Calculations with PET-OMat-S in UPET 0.3.1 give the change in volume per atom and distance to the site's neighbours of 8 point defects in crystals that contain chlorine, collected in the table below.

| crystal | crystal structure | defect | change in volume (%) | mean distance to neighbours (Å) |
|---|---|---|---|---|
| LuBi2ClO4 | P4/mmm | 12.5% Ti | −1.468 | 1.93 |
| Li3BrCl2 | P3m1 | 12.5% Se | 0.320 | 2.49 |
| LiCl | Immm | O-doped, +1.6% biaxial strain in the (110) plane, cell of 32 atoms | 0.393 | 2.01 |
| CsCoCl3 | P6_3/mmc | Ga-doped, cell of 30 atoms | 0.401 | 2.39 |
| Na3ClO | Pm-3m | Br-doped, cell of 40 atoms | 0.622 | 3.24 |
| LaBr2Cl | Pm | 25% Ca | 0.658 | 3.11 |
| YBi2ClO4 | P4/mmm | Br-doped, cell of 32 atoms | 1.036 | 3.66 |
| Li5AgCl6 | P-3m1 | Se-doped, cell of 48 atoms | 1.928 | 2.53 |

Br-doped YBi2ClO4 tops the list for distance to the site's neighbours with 3.66 Å, while LuBi2ClO4 with 12.5% Ti comes last with 1.93 Å. By and large, the larger the distance to the site's neighbours, the larger the change in volume per atom. Not every pair fits. With a distance to the site's neighbours of 3.24 Å, Br-doped Na3ClO is ahead of Se-doped Li5AgCl6 at 2.53 Å, but its change in volume per atom of 0.622 % is smaller than the 1.928 % of Se-doped Li5AgCl6. With a distance to the site's neighbours of 2.49 Å against 2.53 Å, Li3BrCl2 with 12.5% Se and Se-doped Li5AgCl6 are close in that respect. Their changes in volume per atom are not, at 0.320 % and 1.928 %.